Here we look at 7 crystals of space group Fmm2 that contain molybdenum. Their bulk modulus, formation energy and minimum optical phonon frequency were calculated with PET-OMat-S in UPET and are given in the table.

```
crystal     bulk modulus (GPa)  formation energy (eV/atom)  min. optical phonon at Γ (cm⁻¹)
Nb3W2Mo2                 219.9                     -0.0214                            49.75
NbW2Mo2                  251.7                     -0.0364                            74.53
TaW3Mo                   263.8                     -0.0501                            73.88
Nb3Co2Mo                 204.7                     -0.1121                           128.32
W2MoSi4Ge2               193.2                     -0.2264                           116.67
Mo10Si3Ge3               216.5                     -0.2380                           104.16
TiTaAl9Mo                125.1                     -0.3486                            98.44
```

- The highest formation energy belongs to Nb3W2Mo2 (-0.0214 eV/atom). The lowest formation energy belongs to TiTaAl9Mo (-0.3486 eV/atom).
- Crystals with a higher bulk modulus mostly have a higher formation energy as well.
- Not every pair fits. TaW3Mo has a bulk modulus of 263.8 GPa and Nb3W2Mo2 one of 219.9 GPa, so the bulk modulus of TaW3Mo is higher, but the formation energy of TaW3Mo is lower: -0.0501 eV/atom, compared with -0.0214 eV/atom for Nb3W2Mo2.
- Averaged over the 3 crystals that contain niobium, the formation energy is -0.0566 eV/atom. For the rest it is -0.2158 eV/atom.
- With bulk moduli of 219.9 GPa and 216.5 GPa, Nb3W2Mo2 and Mo10Si3Ge3 are nearly alike in this respect, yet the formation energy of Nb3W2Mo2 is -0.0214 eV/atom and that of Mo10Si3Ge3 is -0.2380 eV/atom.